**Calculated mean nearest-neighbour distance, maximum zone-centre phonon frequency without LO shift and formation energy of crystals that contain nitrogen**

For 9 crystals that contain nitrogen, the mean nearest-neighbour distance, maximum zone-centre phonon frequency without LO shift and formation energy were calculated with PET-OMat-S using UPET and are given below. The column with the mean atomic mass follows from the formula alone.

| crystal | structure | mean nearest-neighbour distance (Å) | mean atomic mass (u) | max. phonon at Γ, no LO shift (cm⁻¹) | formation energy (eV/atom) |
|---|---|---|---|---|---|
| TaRuN2 | P-3m1 | 2.17 | 77.5 | 569.6 | -0.308 |
| B6Sb5N | P3m1 | 2.12 | 57.3 | 916.5 | 0.583 |
| Nb5VN6 | P-6m2 | 2.19 | 50.0 | 649.5 | -1.048 |
| YSc7N8 | C2/m | 2.24 | 32.2 | 624.8 | -1.924 |
| Ti3Nb2N5 | Immm | 2.13 | 39.9 | 561.2 | -1.440 |
| Ga2InSb2N | P3m1 | 2.42 | 85.3 | 498.0 | 0.271 |
| Sc3N2 | R-3m | 2.21 | 32.6 | 521.3 | -1.583 |
| Y3Al4N7 | C2/m | 2.07 | 33.8 | 817.5 | -1.303 |
| ZrWMoN3 | Imm2 | 2.00 | 68.8 | 810.0 | -0.536 |

Ga2InSb2N shows the largest mean nearest-neighbour distance in the table, 2.42 Å, while ZrWMoN3 shows the smallest, 2.00 Å. As a tendency, the maximum zone-centre phonon frequency without LO shift is lower for the crystals with a larger mean nearest-neighbour distance. B6Sb5N does not follow this tendency: its mean nearest-neighbour distance is larger than that of ZrWMoN3 (2.12 Å compared with 2.00 Å), yet its maximum zone-centre phonon frequency without LO shift is higher (916.5 cm⁻¹ compared with 810.0 cm⁻¹). Although the mean nearest-neighbour distance of B6Sb5N (2.12 Å) is close to that of Ti3Nb2N5 (2.13 Å), their maximum zone-centre phonon frequency without LO shift differs clearly: 916.5 cm⁻¹ against 561.2 cm⁻¹.